**Table of net spin moment per atom, degree of spin polarisation near the Fermi level and volume per atom for crystals that contain boron**

7 crystals that contain boron with their net spin moment per atom, degree of spin polarisation near the Fermi level and volume per atom, calculated with PBEsol in VASP.

| crystal | net moment per atom (μB) | degree of spin polarisation (%) | volume per atom (Å³) |
|---|---|---|---|
| PrBC (I4mm) | 0.6 | 86.82 | 15.06 |
| FePt3B4 (Cm) | 0.0 | 19.51 | 10.04 |
| Mn2SiB (Pmn2_1) | 0.8 | 51.01 | 10.02 |
| FePtB2 (Imma) | 0.2 | 51.11 | 9.15 |
| FeNi3B2 (Fmm2) | 0.3 | 25.98 | 8.54 |
| Fe3PtB4 (Imm2) | 0.4 | 60.88 | 8.50 |
| TaMn2B6 (P6/mmm) | 0.4 | 32.46 | 7.91 |

Volume per atom is largest for PrBC (15.06 Å³) and smallest for TaMn2B6 (7.91 Å³). Here, knowing degree of spin polarisation near the Fermi level says little about volume per atom.